# Films with (001) faces that contain oxygen: calculated mean nearest-neighbour distance and surface energy

Each of the 8 films with (001) faces that contain oxygen in the table was calculated with MACE-MPA-0 in MACE, and the columns give the resulting mean nearest-neighbour distance and surface energy.

| crystal | crystal structure | film | mean nearest-neighbour distance (Å) | surface energy (J/m²) |
|---|---|---|---|---|
| NbInO4(001) | P2/c | 7.7 Å | 1.9635 | 1.11 |
| Ba2SnO4(001) | I4/mmm | 19.9 Å | 2.2788 | 0.52 |
| NiO(001) | rock salt | 8.4 Å | 2.1180 | 1.49 |
| ZnWO4(001) | P2/c | 5.0 Å | 1.8317 | 0.72 |
| Sr2MnO4(001) | I4/mmm | 18.8 Å | 2.1197 | 0.48 |
| Sr2CuO4(001) | I4/mmm | 6.2 Å | 2.1414 | 0.52 |
| CdO(001) | rock salt | 11.8 Å | 2.3826 | 0.52 |
| GeO2(001) | rutile | 7.3 Å | 1.8524 | 1.96 |

The surface energy generally runs against the mean nearest-neighbour distance: a larger mean nearest-neighbour distance mostly comes with a lower surface energy. Against this tendency, Ba2SnO4(001) combines a larger mean nearest-neighbour distance than Sr2MnO4(001) (2.2788 Å against 2.1197 Å) with a surface energy that is higher (0.52 J/m² against 0.48 J/m²). A further exception is NiO(001), which has a larger mean nearest-neighbour distance than ZnWO4(001) (2.1180 Å against 1.8317 Å) but a higher surface energy (1.49 J/m² against 0.72 J/m²). The highest surface energy in the table belongs to GeO2(001) (1.96 J/m²), the lowest to Sr2MnO4(001) (0.48 J/m²). With 1.8317 Å and 1.8524 Å, the mean nearest-neighbour distance of ZnWO4(001) and GeO2(001) is almost equal. Their surface energy differs clearly, 0.72 J/m² for ZnWO4(001) and 1.96 J/m² for GeO2(001).